### Calculated density of states near the Fermi level and work function of films that contain zirconium

Each row of the table is one of 10 films that contain zirconium. The columns give the density of states near the Fermi level and work function. All entries were obtained with PBEsol in GPAW. The geometries come from a prior relaxation with PBE.

| crystal | crystal structure | film | DOS within 0.2 eV of the Fermi level (states/eV per atom) | work function (eV) |
|---|---|---|---|---|
| Zr3Hf2Si10(001) | – | 9 Å, Hf at the surface | 0.4 | 4.43 |
| ZrSi2(001) | – | 9 Å, Zr at the surface | 0.4 | 4.36 |
| Zr9AlTl2(111) | – | 8 Å, Tl at the surface | 1.7 | 4.17 |
| ZrTiSi4(110) | F222 | 8.6 Å | 0.6 | 4.04 |
| Zr3Te2S(110) | – | 8 Å, Te at the surface | 0.9 | 4.00 |
| ZrMoSi(110) | Fmmm | 8.8 Å | 0.9 | 3.92 |
| Zr3Ta2C5(001) | – | 12 Å, Ta at the surface | 0.2 | 3.91 |
| ZrTiSi2(010) | Pmc2_1 | 15.5 Å | 0.6 | 3.81 |
| ZrTiGe2(010) | Amm2 | 7.7 Å | 0.8 | 3.80 |
| ZrS(110) | – | 8 Å, S at the surface | 0.5 | 3.16 |

Zr9AlTl2(111) has the highest density of states near the Fermi level of the table, 1.7 states/eV per atom. Zr3Ta2C5(001) has the lowest, 0.2 states/eV per atom. No clear tendency links the work function to the density of states near the Fermi level here. A similar work function does not imply a similar density of states near the Fermi level. ZrMoSi(110) has 3.92 eV and Zr3Ta2C5(001) has 3.91 eV. The densities of states near the Fermi level are 0.9 states/eV per atom and 0.2 states/eV per atom.